**Mean nearest-neighbour distance and surface energy of films with (001) faces**

Listed below are the mean nearest-neighbour distance and surface energy of 11 films with (001) faces. All values were obtained from PET-MAD-S 1.6+D3(BJ) calculations in UPET.

```
crystal       crystal structure    film  mean nearest-neighbour distance (Å)  surface energy (J/m²)
BiVO4(001)               I4_1/a   5.8 Å                                 1.81                   0.57
TaNO(001)                  C2/m  19.2 Å                                 1.94                   1.40
AlBiO3(001)                C2/m  13.5 Å                                 1.97                   0.64
SnO2(001)                rutile   6.4 Å                                 1.98                   2.16
Sr2TiO4(001)             I4/mmm  18.8 Å                                 2.12                   0.94
ScN(001)              rock salt  18.0 Å                                 2.21                   1.83
RuP3(001)                   P-1  18.1 Å                                 2.22                   2.04
ZrS2(001)                P2_1/c   9.3 Å                                 2.46                   1.09
RuGe(001)                 P2_13   9.6 Å                                 2.47                   2.27
KF(001)               rock salt  10.6 Å                                 2.63                   0.34
CaS(001)              rock salt   8.5 Å                                 2.81                   0.66
```

The surface energy and the mean nearest-neighbour distance show no systematic relation here.